Summary of calculated Young's modulus, mean nearest-neighbour distance and density in crystals that contain tungsten

Here we summarize PET-MAD-S 1.6 calculations in UPET 0.3.1 of the Young's modulus, mean nearest-neighbour distance and density for 18 crystals that contain tungsten.

```
crystal       structure  Young's modulus (GPa)  mean nearest-neighbour distance (Å)  density (g/cm³)
Li6WSnS8          P-42m                     11                                2.365             2.28
W2MoS8O            Cmmm                    132                                2.266             3.93
W2MoSe9            Cmmm                     63                                2.446             5.17
Ta2NbAl12W         Pmmm                    240                                2.699             6.47
Ba2MgWO6          Fm-3m                    205                                2.137             7.22
ZrTaW2Si8          C222                    303                                2.563             8.41
WMoSi3Ge             Cm                    382                                2.590             8.80
W2MoSiC2           Amm2                    240                                2.255            11.80
ZrWC                 Pm                    287                                2.390            11.91
AlRu2W          Heusler                    222                                2.643            12.06
WMo3               Pmma                    265                                2.737            12.35
WMoN2              Pnnm                    452                                2.174            12.80
NbW4MoC6          P-6m2                    512                                2.202            12.89
Ta2WN3            P-62m                    440                                2.053            14.52
Ru2W        cubic Laves                    315                                2.641            14.55
HfWCN            P4/mmm                    312                                2.205            14.64
W4MoN5            P-6m2                    334                                2.173            14.79
TaW3               Ama2                    289                                2.625            18.25
```

The Young's modulus spans from 11 GPa for Li6WSnS8 to 512 GPa for NbW4MoC6. On the whole, a higher Young's modulus goes with a higher density, but not in every case.

The trend does not hold for WMoN2 and TaW3. With 452 GPa against 289 GPa, WMoN2 has the higher Young's modulus, and still its density, at 12.80 g/cm³, is lower than that of TaW3, at 18.25 g/cm³. If we split the table, the 4 crystals that contain nitrogen come to a mean Young's modulus of 384 GPa, compared with 248 GPa for the remaining ones.